The following table presents the density, volume per atom and band gap of 10 crystals that contain cadmium, as calculated with RPBE using SIESTA. The mean atomic mass given in the table is not a result of the calculations. It follows directly from the chemical formula.

```
crystal,structure,mean atomic mass (u),density (g/cm³),volume per atom (Å³),band gap (eV)
La2CdRh2,P4/mbm,119,8.16,24.3,0.0
Cd3Pb3Te3Se2S,Cm,128,7.02,30.2,0.3
In2CdO4,spinel,58,6.37,15.1,0.8
Cd2Hg2Te3Se,Cm,136,6.17,36.6,0.0
Mg2CdPb,Pmm2,92,6.03,25.3,0.0
InCd3As2P,P-6m2,90,5.52,27.2,0.0
CdTe,wurtzite,120,5.34,37.3,0.8
Cd2SeS,P-4m2,84,4.89,28.5,0.9
MgZnCdO3,Cm,42,4.85,14.3,1.1
BeCd3Se2S2,P3m1,71,4.66,25.3,1.2
```

In general, the density tends to be lower where the band gap is larger. A counterexample is provided by In2CdO4 and InCd3As2P. With a band gap of 0.8 eV, In2CdO4 exceeds the 0.0 eV of InCd3As2P in this respect, yet its density is higher: 6.37 g/cm³, as opposed to 5.52 g/cm³ for InCd3As2P. Another exception concerns Cd3Pb3Te3Se2S, whose band gap of 0.3 eV is larger than the 0.0 eV of Mg2CdPb, while its density of 7.02 g/cm³ is nonetheless higher than the 6.03 g/cm³ of Mg2CdPb.

It is well established that RPBE usually underestimates band gaps relative to measurement.